## Values of density of states near the Fermi level and net spin moment per atom for films that contain cobalt

The 15 films that contain cobalt below are listed with their density of states near the Fermi level and net spin moment per atom, computed by r2SCAN in the unnamed plane-wave code.

```
crystal             crystal structure                     film  DOS within 0.2 eV of the Fermi level (states/eV per atom)  net moment per atom (μB)
Co3Rh(311)                 Cu3Au type                    6.5 Å                                                        0.8                     1.748
Al5CoRu4(110)                  P4/mmm                    6.3 Å                                                        0.7                     0.174
AlCoNiIr(110)                       –   8 Å, Ni at the surface                                                        0.7                     0.628
Fe2Co3Pt(100)                       –   8 Å, Pt at the surface                                                        0.7                     2.011
Mn5Zn2Al3Co10(110)                  –  10 Å, Zn at the surface                                                        0.7                     1.359
Ta10CoRuMo8(110)                    –   9 Å, Ru at the surface                                                        0.7                     0.094
Fe6Co5Ni(010)                    Cmmm                   17.8 Å                                                        0.6                     2.329
AlCo3Cu5(100)                       –   8 Å, Co at the surface                                                        0.5                     0.643
TiCoGe(10-10)                   P-62m                    5.3 Å                                                        0.5                     0.668
Fe2Co3Ge(10-10)                 P-3m1                    6.9 Å                                                        0.4                     1.818
Mn5Al3Co10Si2(110)                  –  10 Å, Si at the surface                                                        0.4                     1.303
Al2CoAg(110)                   P4/mmm                    8.1 Å                                                        0.4                     0.199
Ga3CoPt2(001)                       –   8 Å, Co at the surface                                                        0.3                     0.274
Al2CoCu(110)                   P4/mmm                   10.1 Å                                                        0.3                     0.201
Al2Fe3Co5(110)                      –  10 Å, Al at the surface                                                        0.3                     1.618
```

Within this set, the net spin moment per atom gives no useful indication of the density of states near the Fermi level. Fe6Co5Ni(010) has the largest net spin moment per atom in the table, 2.329 μB. The smallest is that of Ta10CoRuMo8(110), 0.094 μB. For the 4 members that contain iron, the mean net spin moment per atom is 1.944 μB. For all other members it is 0.663 μB.